This table covers 9 point defects in crystals that contain sulfur. Its columns give the change in volume per atom and distance to the site's neighbours, computed with PBE using VASP 6.6.1.

| crystal | crystal structure | defect | change in volume (%) | mean distance to neighbours (Å) |
|---|---|---|---|---|
| Ga4Ag4TeSeS6 | P1 | 12.5% Mg | 0.587 | 2.48 |
| Sr2SeS | P4/nmm | 12.5% Sb | 1.511 | 3.19 |
| Zn3CdS4 | P3m1 | As-doped, cell of 32 atoms | 0.650 | 2.53 |
| OsS2 | Pa-3 | 25% Ta | 6.184 | 2.45 |
| Zn5CdS6 | P3m1 | Ga-doped, cell of 36 atoms | 1.270 | 2.49 |
| SnPbSeS | Pmm2 | Sb-doped, cell of 32 atoms | 1.177 | 3.10 |
| Zn6TeS5 | P3m1 | Sb-doped, cell of 36 atoms | 2.742 | 2.80 |
| S | P3_221 | Se-doped, cell of 27 atoms | -0.024 | 2.23 |
| PbS | rock salt | 12.5% In | -1.709 | 2.93 |

In the table, OsS2 with 25% Ta has the largest change in volume per atom. That value is 6.184 %. At the other end sits PbS with 12.5% In, with -1.709 %. Does the distance to the site's neighbours follow the change in volume per atom? In this table, not in any clear way.